Computed ionisation energy, mean nearest-neighbour distance, minimum direct gap and surface energy across films that contain indium

For 9 films that contain indium, the ionisation energy, mean nearest-neighbour distance, minimum direct gap and surface energy were calculated with PBEsol using the unnamed code, and the results are collected in the following table.

| crystal | crystal structure | film | ionisation energy (eV) | mean nearest-neighbour distance (Å) | minimum direct gap (eV) | surface energy (J/m²) |
|---|---|---|---|---|---|---|
| InN(10-10) | wurtzite | 15.3 Å | 5.193 | 2.1179 | 0.2 | 1.37 |
| ScInCu2O4(11-20) | P-3m1 | 6.5 Å | 4.583 | 1.8680 | 0.6 | 0.96 |
| Al2In2P3N(11-20) | P3m1 | 7.7 Å | 5.463 | 2.2510 | 1.2 | 0.69 |
| Al2In3As5(11-20) | R3m | 6.3 Å | 5.115 | 2.5337 | 0.6 | 0.64 |
| AlIn4As2P3(11-20) | R3m | 8.3 Å | 5.217 | 2.4922 | 1.3 | 0.60 |
| AlIn2SbP2(100) | Imm2 | 8.4 Å | 4.967 | 2.4914 | 1.1 | 0.59 |
| GaIn3As4(010) | Cm | 10.6 Å | 4.885 | 2.5353 | 0.7 | 0.55 |
| AlIn4As3P2(100) | I-4m2 | 4.2 Å | 5.252 | 2.4837 | 1.6 | 0.54 |
| GaInS2(100) | Pmn2_1 | 7.5 Å | 5.908 | 2.3338 | 1.5 | 0.54 |

Among these crystals, the highest ionisation energy belongs to GaInS2(100) (5.908 eV) and the lowest ionisation energy to ScInCu2O4(11-20) (4.583 eV). On the whole, a higher ionisation energy goes with a larger minimum direct gap in this table. Against this trend, InN(10-10) has a higher ionisation energy than GaIn3As4(010) (5.193 eV and 4.885 eV), but a minimum direct gap that is smaller, 0.2 eV as opposed to 0.7 eV. Close in ionisation energy (5.193 eV and 5.217 eV), the crystals InN(10-10) and AlIn4As2P3(11-20) are far apart in minimum direct gap, at 0.2 eV and 1.3 eV.